Table lists 15 crystals of three elements with band gap and effective electron mass, calculated with TPSS in Quantum ESPRESSO 7.5. Structures relaxed beforehand with PBEsol. Note on mean atomic mass: derived from the formula only.

| crystal | structure | mean atomic mass (u) | band gap (eV) | electron mass (mₑ) |
|---|---|---|---|---|
| Al5BN6 | R3 | 19 | 4.499 | 0.350 |
| ScAl3N4 | P3m1 | 23 | 3.138 | 0.967 |
| Y3Si6N11 | P4bm | 29 | 3.156 | 1.969 |
| Na3BrCl2 | P-3m1 | 37 | 4.650 | 0.374 |
| SrTiO3 | cubic perovskite | 37 | 2.099 | 0.565 |
| TiWO5 | Pmc2_1 | 45 | 0.885 | 1.014 |
| K3BrCl2 | P-3m1 | 45 | 5.122 | 0.428 |
| CsAlO2 | Fd-3m | 48 | 4.740 | 0.343 |
| RbCdF3 | cubic perovskite | 51 | 3.582 | 0.444 |
| ZrPCl | P-4m2 | 53 | 0.564 | 0.254 |
| CsAlS2 | Fd-3m | 56 | 2.392 | 0.357 |
| BaBrF | P4/nmm | 79 | 4.962 | 0.506 |
| Cs3BrCl2 | P-3m1 | 92 | 5.207 | 0.404 |
| BaIF | P4/nmm | 94 | 4.019 | 0.457 |
| Cs3I2Br | C2/m | 122 | 4.302 | 0.296 |

Cs3BrCl2 has the largest band gap in the table, 5.207 eV. ZrPCl has the smallest, 0.564 eV. Checked effective electron mass against band gap: no clear connection in these data. Averaged over the 5 crystals that contain bromine, the band gap is 4.849 eV. Over the rest it is 2.907 eV.